### Electron affinity and band gap of films with (11-20) faces

Below are 17 films with (11-20) faces. For each, the electron affinity and band gap are given. The values come from PBEsol+D3(BJ) calculations in SIESTA. A relaxation with PBE preceded these calculations.

```
crystal	crystal structure	film	electron affinity (eV)	band gap (eV)
LiAlO2(11-20)	R-3m	5.7 Å	2.53	3.53
MgZn3Se2S2(11-20)	P3m1	4.0 Å	3.06	3.23
ZnS(11-20)	R3m	5.8 Å	3.08	2.97
Mg2SeS(11-20)	R3m	10.3 Å	3.25	2.82
CdHgTeSe(11-20)	P3m1	4.5 Å	3.43	2.09
AlInAs2(11-20)	R3m	4.2 Å	3.53	1.80
Al3Ga2Sb4As(11-20)	R3m	4.3 Å	3.58	1.43
MgZn3O4(11-20)	P3m1	4.9 Å	3.75	2.01
GaInP2(11-20)	R3m	8.1 Å	3.85	1.36
In5As2P3(11-20)	R3m	8.6 Å	3.89	1.14
GaInAsP(11-20)	R3m	12.4 Å	3.97	1.03
B2SbAs(11-20)	P3m1	3.6 Å	4.21	1.00
ZnSiN2(11-20)	R3m	7.7 Å	4.31	1.25
MgZn2CdO4(11-20)	P3m1	8.4 Å	4.41	1.35
Zn3GeO4(11-20)	R3m	8.5 Å	4.49	1.00
AlInCdO4(11-20)	R3m	6.7 Å	4.84	1.18
AlInHgO4(11-20)	R3m	8.4 Å	5.05	1.06
```

As a rule, the electron affinity is smaller where the band gap is larger. The rule is not strict. Compare AlInCdO4(11-20) and B2SbAs(11-20). The band gap of AlInCdO4(11-20) is larger: 1.18 eV against 1.00 eV. But its electron affinity is larger: 4.84 eV against 4.21 eV. Crystals that contain sulfur: 3 entries, mean band gap 3.01 eV. All others: mean band gap 1.52 eV.